The table below lists 11 films with (110) faces that contain iron with their maximum atomic spin moment and surface energy. All of these values come from PBE calculations run in Quantum ESPRESSO.

```
crystal,crystal structure,film,max. spin moment of an atom (μB),surface energy (J/m²)
FeCo4(110),I4/mmm,5.3 Å,2.88,2.5
Fe(110),bcc,10.0 Å,2.64,2.4
FeNi2(110),I4/mmm,7.1 Å,3.02,2.3
Fe2NiRu(110),P4/mmm,6.3 Å,3.00,2.1
Fe2NiCu(110),P4/mmm,7.1 Å,2.93,2.0
FeCo2Pd(110),P4mm,7.5 Å,2.99,2.0
Fe2CoPd(110),P4/mmm,3.9 Å,2.93,1.9
Fe2CoCu(110),Pmmm,4.2 Å,2.76,1.9
Fe2CoNi(110),P4/mmm,4.1 Å,2.93,1.9
Fe2NiPt(110),Pmmm,6.4 Å,2.96,1.9
Fe2NiNO(110),I4mm,4.0 Å,3.00,0.8
```

Knowing the surface energy of a crystal here doesn't let you guess its maximum atomic spin moment. There is no clear pattern between them.